### Computed maximum zone-centre phonon frequency without LO shift, band gap and density for crystals of space group R-3c

Below are 10 crystals of space group R-3c with their maximum zone-centre phonon frequency without LO shift, band gap and density. The values come from calculations with PBEsol, run in VASP. Unlike the other values, the mean atomic mass follows directly from the formula. Calculated with PBEsol, band gaps usually come out smaller than in measurement.

```
crystal  mean atomic mass (u)  max. phonon at Γ, no LO shift (cm⁻¹)  band gap (eV)  density (g/cm³)
CrBO3                    22.2                                  1239          1.382            4.306
NaS3N                    26.6                                   814          0.000            2.416
TeO3                     43.9                                   797          1.315            6.237
LaAlO3                   42.8                                   755          3.948            6.583
ScBiO3                   60.4                                   673          1.959            7.730
LuAsO3                   59.6                                   559          0.212            7.282
LuPO3                    50.8                                   498          0.000            6.633
LaAlS3                   52.4                                   385          1.335            4.368
LaAlSe3                  80.6                                   310          0.633            5.746
In2Se3                   93.3                                   207          0.000            6.078
```

Most pairs of crystals follow one pattern. The one with the higher maximum zone-centre phonon frequency without LO shift has the lower mean atomic mass. One exception is ScBiO3 against LuPO3. ScBiO3 has the higher maximum zone-centre phonon frequency without LO shift (673 cm⁻¹ against 498 cm⁻¹), but its mean atomic mass is higher: 60.4 u against 50.8 u. Crystals that contain oxygen, 6 of them, have a mean maximum zone-centre phonon frequency without LO shift of 754 cm⁻¹. The remaining ones have a mean of 429 cm⁻¹.